Calculated density of states at the Fermi level and mean nearest-neighbour distance of films that contain nickel

For 6 films that contain nickel, the density of states at the Fermi level and mean nearest-neighbour distance were calculated with PBEsol, using the unnamed code, and are collected in the following table.

| crystal | crystal structure | film | DOS at the Fermi level (states/eV per atom) | mean nearest-neighbour distance (Å) |
|---|---|---|---|---|
| NiSi(100) | Pnma | 5.1 Å | 0.79 | 2.2563 |
| NiPtSiGe(100) | Pmn2_1 | 5.3 Å | 0.49 | 2.3219 |
| Co2NiSi6(100) | I4/mmm | 3.8 Å | 0.47 | 2.2736 |
| CoNiB2(100) | Pmn2_1 | 7.4 Å | 0.69 | 1.9192 |
| ZnGa2Ni(10-10) | P-3m1 | 13.3 Å | 0.40 | 2.3655 |
| Ni2SiGe(010) | Pmc2_1 | 5.6 Å | 0.64 | 2.2578 |

Where the mean nearest-neighbour distance is larger, the density of states at the Fermi level is mostly lower. Against this tendency, NiSi(100) has a larger mean nearest-neighbour distance than CoNiB2(100) (2.2563 Å against 1.9192 Å) and still a higher density of states at the Fermi level (0.79 states/eV per atom against 0.69 states/eV per atom). The density of states at the Fermi level ranges from 0.40 states/eV per atom for ZnGa2Ni(10-10) to 0.79 states/eV per atom for NiSi(100). NiSi(100) and Co2NiSi6(100) have nearly the same mean nearest-neighbour distance (2.2563 Å and 2.2736 Å), but clearly different densities of states at the Fermi level: 0.79 states/eV per atom and 0.47 states/eV per atom.